## Point defects in crystals that contain indium: defect formation energy and outward shift of the neighbours

For 16 point defects in crystals that contain indium, we calculated defect formation energy and outward shift of the neighbours with PET-OMat-S, using UPET 0.3.1. The results are given in the following table.

```
crystal	crystal structure	defect	defect formation energy (eV)	mean outward shift of neighbours (Å)
InAlN2	P3m1	Al vacancy (site 1 of 3), cell of 35 atoms	8.2	0.40
InGaZnO4	R3m	In vacancy, cell of 27 atoms	8.1	0.24
Al4GaInN6	P3m1	N vacancy (site 2 of 6), cell of 35 atoms	4.6	0.01
AlGa3InP5	R3m	P vacancy (site 3 of 5), cell of 39 atoms	3.6	-0.08
In6As5P	Cm	In vacancy (site 6 of 6), cell of 23 atoms	3.3	-0.15
Al4InCuS8	R3m	Cu-on-S antisite (next to 2 Al, 1 Cu and 1 In), cell of 28 atoms	2.8	-0.08
AlGa2InAs4	P-4m2	In vacancy, cell of 63 atoms	2.3	-0.38
In2AsP	R3m	P vacancy, cell of 27 atoms	2.1	-0.13
In5Sb2AsP2	R3m	P vacancy (site 2 of 2), cell of 29 atoms	2.0	-0.04
Ga2In2SbAs3	Cm	As vacancy (site 3 of 3), cell of 31 atoms	2.0	-0.16
GaIn5As5P	P3m1	As-on-In antisite (site 5 of 5), cell of 36 atoms	1.4	-0.04
In3SbAs2	P3m1	Sb-on-In antisite (next to 4 As), cell of 24 atoms	1.2	0.07
AlIn2Sb2N	P3m1	In vacancy (4-fold site), cell of 23 atoms	0.5	-0.49
In6SbAs2P3	Cm	P-on-As antisite (site 2 of 2), cell of 24 atoms	0.1	-0.06
LiMn2InTe4	I-42m	In-on-Mn antisite, cell of 32 atoms	-0.4	0.12
Al3Ga3In2N8	Pm	Al-on-Ga antisite (site 1 of 3), cell of 32 atoms	-1.8	-0.05
```

Comparing the defect formation energy with the outward shift of the neighbours across the table reveals no consistent pattern. Of all entries, the In vacancy in AlIn2Sb2N shows the smallest outward shift of the neighbours, -0.49 Å, and the Al vacancy in InAlN2 the largest, 0.40 Å.

Defect energies here refer to neutral defects and to exchange of atoms with the pure elements.